Below are 8 phosphorus-doped crystals. For each, distance to the site's neighbours, substitution energy and change in volume per atom were calculated with PET-MAD-S 1.6, using UPET.

```
crystal,crystal structure,defect,mean distance to neighbours (Å),substitution energy (eV),change in volume (%)
Ca4In4SbAs3,R3m,"P-doped, cell of 48 atoms",2.96,-0.3,-1.265
Si3Sn2,R-3m,"P-doped, cell of 30 atoms",2.49,-0.6,-2.067
Hf2HC,R-3m,"P-doped, cell of 28 atoms",2.45,0.7,3.729
Ga4As3N,P-43m,"P-doped, cell of 32 atoms",2.36,-0.2,-0.780
W2MoN3,R32,"P-doped, cell of 24 atoms",2.36,1.1,4.348
SiGe,P1,"P-doped, cell of 48 atoms",2.36,0.1,-0.532
V2AlC,P6_3/mmc,"P-doped, cell of 32 atoms",2.19,2.0,3.814
Si2GeC,Pmm2,"P-doped, cell of 32 atoms",1.94,0.6,-0.322
```

P-doped W2MoN3 has the largest change in volume per atom in the table, 4.348 %. The smallest change in volume per atom belongs to P-doped Si3Sn2, with -2.067 %. Sorted by substitution energy, the crystals show a mostly rising change in volume per atom. A crystal with a higher substitution energy usually has a larger change in volume per atom. P-doped V2AlC does not follow this. Its substitution energy is higher than that of P-doped W2MoN3, 2.0 eV against 1.1 eV. Yet its change in volume per atom is smaller: 3.814 % against 4.348 %. Of the crystals in the table, 3 contain silicon. Mean change in volume per atom of this group: -0.974 %. Mean change in volume per atom of the others: 1.969 %. The defects carry no charge. Their energies assume atoms are exchanged with the pure elements.